### Minimum direct gaps of crystals that contain arsenic

I calculated the minimum direct gaps of 12 crystals that contain arsenic with WC in PySCF, and the table below lists the results. Geometries: relaxed earlier with PBEsol, then kept fixed for these calculations. The mean atomic mass is fixed by the formula, so it is not part of the calculated results.

```
crystal	structure	mean atomic mass (u)	minimum direct gap (eV)
Al2AsP	Pmn2_1	40.0	1.308
AlAs	zinc blende	51.0	1.929
InB5As6	Cm	51.5	0.942
BaCaLi2As2	P-3m1	56.9	0.845
Al5InAs6	Cm	58.3	1.484
GaAlAs2	P3m1	61.6	0.723
Al2SbAs	P-4m2	62.7	0.591
Al3Sb2As	P3m1	66.6	0.391
AlGa7As8	P-4m2	69.7	0.520
AlInAs2	P-4m2	72.9	0.624
CsSr2AsCl2	P-6m2	75.7	0.486
AlGaIn2As4	P-42m	78.3	0.189
```

The minimum direct gap and the mean atomic mass tend to move in opposite directions in this table, although a few rows break the pattern. One exception is Al5InAs6: its minimum direct gap is larger than that of InB5As6 (1.484 eV against 0.942 eV), yet its mean atomic mass is higher (58.3 u against 51.5 u). AlAs has the largest minimum direct gap in the table (1.929 eV), and AlGaIn2As4 has the smallest minimum direct gap (0.189 eV). Whether every crystal here can be made is not something these calculations show. Some are only on paper.